## Calculated distance to the site's neighbours, change in volume per atom and maximum gap near the Fermi level for a set of antimony-doped crystals

The following table reports calculated values of the distance to the site's neighbours, change in volume per atom and maximum gap near the Fermi level for 15 antimony-doped crystals, obtained at the r2SCAN level in VASP.

| crystal | crystal structure | defect | mean distance to neighbours (Å) | change in volume (%) | max. gap near the Fermi level (eV) |
|---|---|---|---|---|---|
| In2Si2O7 | Fd-3m | Sb-doped, cell of 44 atoms | 1.9656 | 4.166 | 2.230 |
| SiGe5N8 | Pm | Sb-doped, cell of 28 atoms | 2.0429 | 3.839 | 2.111 |
| Si4SnC5 | P3m1 | Sb-doped, cell of 40 atoms | 2.1079 | 2.416 | 1.006 |
| BP | wurtzite | Sb-doped, cell of 72 atoms | 2.1633 | 1.357 | 1.172 |
| Al2O3 | R-3c | Sb-doped, cell of 40 atoms | 2.1935 | 4.281 | 3.712 |
| MgGeN2 | R-3m | Sb-doped, cell of 28 atoms | 2.2936 | 6.293 | 1.508 |
| SiC | wurtzite | Sb-doped, cell of 48 atoms | 2.3412 | 4.538 | 2.075 |
| CdP2 | Pna2_1 | Sb-doped, cell of 24 atoms | 2.4850 | 3.128 | 1.579 |
| ZnCu2SiTe4 | I-42m | Sb-doped, cell of 32 atoms | 2.5552 | -0.313 | 0.276 |
| Si7Ge | I-42m | Sb-doped, cell of 32 atoms | 2.5670 | 1.540 | 0.664 |
| Si13Ge3 | R3m | Sb-doped, cell of 32 atoms | 2.5709 | 1.188 | 0.395 |
| SnS | Pnma | Sb-doped, cell of 32 atoms | 2.5763 | -1.143 | 0.762 |
| SiGe | zinc blende | Sb-doped, cell of 32 atoms | 2.6294 | 1.625 | 0.770 |
| NbAg3Se4 | P-43m | Sb-doped, cell of 32 atoms | 2.7166 | 0.290 | 1.303 |
| Mg2Si | antifluorite | Sb-doped, cell of 48 atoms | 2.9045 | 1.118 | 0.385 |

At one end of the range of changes in volume per atom stands Sb-doped MgGeN2 with 6.293 %, at the other Sb-doped SnS with -1.143 %. Taken together, the entries show the change in volume per atom growing with the maximum gap near the Fermi level in most cases, so that a larger maximum gap near the Fermi level mostly goes with a larger change in volume per atom. One pair that goes against it is Sb-doped NbAg3Se4 and Sb-doped Si7Ge. Although Sb-doped NbAg3Se4 has the larger maximum gap near the Fermi level, 1.303 eV compared with 0.664 eV, its change in volume per atom of 0.290 % is smaller than the 1.540 % of Sb-doped Si7Ge. Likewise, Sb-doped In2Si2O7 has a larger maximum gap near the Fermi level than Sb-doped MgGeN2, with 2.230 eV against 1.508 eV, but its change in volume per atom of 4.166 % is nonetheless smaller than that of Sb-doped MgGeN2, which is 6.293 %.